For 6 crystals that contain vanadium, the densities of states near the Fermi level below were calculated with SCAN+rVV10 using VASP. The structures used here are those relaxed with r2SCAN. The formula, not the calculation, gives the mean atomic mass.

```
crystal   structure  DOS within 0.2 eV of the Fermi level (states/eV per atom)  mean atomic mass (u)
VAu3O4        I-42m                                                       0.36                  88.2
VS             Pnma                                                       0.86                  41.5
V6Mo            R-3                                                       1.41                  57.4
V2O3           R-3c                                                       0.42                  30.0
ZrTaVSi6         P2                                                       0.25                  54.6
Ti5V          P-62m                                                       1.40                  48.4
```

No clear link between mean atomic mass and density of states near the Fermi level appears here. V6Mo has the highest density of states near the Fermi level in the table (1.41 states/eV per atom), ZrTaVSi6 the lowest density of states near the Fermi level (0.25 states/eV per atom).